Calculations with PBE+rVV10L in VASP provide the band gaps of the 8 crystals that contain lanthanum shown in the table below. These calculations start from structures that had already been relaxed with LDA. It should be kept in mind that the mean atomic mass is determined by the formula, not by the calculations.

```
crystal	structure	mean atomic mass (u)	band gap (eV)
LaLuAl2O6	I-42m	46.38	3.856
LaScTa2O8	C2	56.15	3.728
LaScTaNbO8	C2	48.81	3.420
LaScNb2O8	C2	41.47	3.302
La2ScV	Pmm2	93.43	0.000
La2ScTa	Pmm2	125.93	0.000
La2ScTi	Pmm2	92.66	0.000
La2ScHf	Pmm2	125.32	0.000
```

As a rule, though with some exceptions, the crystals with a larger band gap are those with a lower mean atomic mass. LaScTa2O8 departs from this tendency. Its band gap is larger than that of LaScNb2O8 (3.728 eV against 3.302 eV), yet its mean atomic mass is higher (56.15 u against 41.47 u). A mean band gap of 3.577 eV is found for the 4 crystals that contain oxygen, as against 0.000 eV for the rest of the table.